What we had here were 9 point defects in crystals that contain tin, and for each of them we calculated the change in volume per atom and distance to the site's neighbours with PET-OMat-S, using UPET.

```
crystal	crystal structure	defect	change in volume (%)	mean distance to neighbours (Å)
Si3Ge2SnN8	Pm	4.17% C	0.88	1.825
Au5Sn	R32	Mn-doped, cell of 24 atoms	-0.50	2.938
Ge11Sn5	Pmm2	4.55% As	0.51	2.640
Ge2Sn	P-3m1	Sb-doped, cell of 24 atoms	0.72	2.793
MnPtSn	half-Heusler	Zn-doped, cell of 24 atoms	0.30	2.704
Si2Ge3Sn	C222	Bi-doped, cell of 24 atoms	4.23	2.767
Si7Ge4Sn	Cm	Al-doped, cell of 36 atoms	0.48	2.447
CdSnO3	R32	Ga-doped, cell of 30 atoms	-1.97	2.130
Ge3Sn	P3m1	Mn-doped, cell of 36 atoms	-0.51	2.570
```

Of all the crystals, Mn-doped Au5Sn had the largest distance to the site's neighbours, 2.938 Å, and Si3Ge2SnN8 with 4.17% C had the smallest distance to the site's neighbours, 1.825 Å. Between change in volume per atom and distance to the site's neighbours we found no clear relation in this table.